Surface energy and mean nearest-neighbour distance for a set of films with (110) faces that contain sulfur

The table lists the surface energy and mean nearest-neighbour distance of 10 films with (110) faces that contain sulfur, calculated with PET-MAD-S 1.6+D3(BJ) in UPET.

```
crystal,crystal structure,film,surface energy (J/m²),mean nearest-neighbour distance (Å)
CuInS2(110),I-42d,5.9 Å,0.7,2.2801
AgGaS2(110),I-42d,6.1 Å,0.6,2.2785
Ba2S3(110),I4_1md,6.5 Å,0.7,2.6583
AlCuS2(110),I-42d,9.4 Å,0.8,2.2205
GaCuS2(110),I-42d,3.8 Å,0.6,2.2088
Ba2MgSO6(110),Fm-3m,11.0 Å,1.5,1.9339
BaTiS4(110),C2/c,12.7 Å,0.4,2.3131
CdS(110),zinc blende,4.2 Å,0.5,2.4542
LaSO(110),Cmce,5.4 Å,1.1,2.1452
BeS(110),zinc blende,5.2 Å,0.9,2.0350
```

A higher surface energy is mostly accompanied by a smaller mean nearest-neighbour distance. Compared with GaCuS2(110), CuInS2(110) has a higher surface energy (0.7 J/m² against 0.6 J/m²), while its mean nearest-neighbour distance is larger (2.2801 Å against 2.2088 Å).